Below are calculated values of the density and volume per atom for 10 crystals of space group Pmm2. The method is EAM, and the program is LAMMPS. The mean atomic mass is not a result of the calculations. It follows from the formula.

\begin{tabular}{lrrr}
\hline
crystal & density (g/cm³) & volume per atom (Å³) & mean atomic mass (u) \\
\hline
FeCo2Pt & 13.2 & 11.601 & 92 \\
FeCo3 & 8.6 & 11.180 & 58 \\
Fe2CoNi & 8.4 & 11.369 & 57 \\
FeNi4Pd2Pt & 11.7 & 12.408 & 87 \\
FeCo2Pd & 9.5 & 12.228 & 70 \\
Fe2Ni2Pd3Pt & 11.8 & 13.077 & 93 \\
PdPt3Mo2 & 15.8 & 15.437 & 147 \\
Co2Ni2PdPt3 & 15.0 & 12.801 & 116 \\
FeCo2Ni & 8.6 & 11.154 & 58 \\
Fe2CoNi2Pt3 & 14.8 & 12.229 & 109 \\
\hline
\end{tabular}

The table shows a link between the two properties. A higher mean atomic mass mostly comes with a larger volume per atom. The tendency fails for FeCo2Ni and Fe2CoNi. Of the two, FeCo2Ni has the higher mean atomic mass, with 58 u against 57 u. But the volume per atom of FeCo2Ni is smaller: 11.154 Å³ against 11.369 Å³.

Consider FeCo2Ni 11.154 Å³, FeCo2Pd 12.228 Å³, FeCo2Pt 11.601 Å³. Only one element changes, going down its group. The volume per atom shows no steady trend. Among the crystals, 7 contain cobalt. Their mean volume per atom is 11.795 Å³, against 13.641 Å³ for the rest. The volume per atom is largest for PdPt3Mo2, with 15.437 Å³. It is smallest for FeCo2Ni, with 11.154 Å³.